# Worked example: work function and density of states near the Fermi level of films that contain carbon

The table below lists the work function and density of states near the Fermi level of 6 films that contain carbon, all calculated with rSCAN in GPAW. The crystal structures used here had been relaxed beforehand with PBEsol.

| crystal | crystal structure | film | work function (eV) | DOS within 0.2 eV of the Fermi level (states/eV per atom) |
|---|---|---|---|---|
| TiNbC2(11-20) | R-3m | 4.6 Å | 3.951 | 0.471 |
| Si3Sn2C(010) | Imm2 | 17.7 Å | 4.530 | 0.191 |
| ZrC(001) | rock salt | 14.0 Å | 4.124 | 0.151 |
| CsC8(10-10) | P6/mmm | 8.6 Å | 2.979 | 0.509 |
| Si2GeC(110) | Pmn2_1 | 9.2 Å | 4.440 | 0.179 |
| TiC(110) | rock salt | 9.1 Å | 3.933 | 0.334 |

Looking down the density of states near the Fermi level column, the largest value belongs to CsC8(10-10) (0.509 states/eV per atom) and the smallest to ZrC(001) (0.151 states/eV per atom). Crystals with a higher density of states near the Fermi level mostly have a smaller work function. Not every pair follows this. Although Si3Sn2C(010) has a higher density of states near the Fermi level than ZrC(001) (0.191 states/eV per atom against 0.151 states/eV per atom), its work function is larger (4.530 eV against 4.124 eV).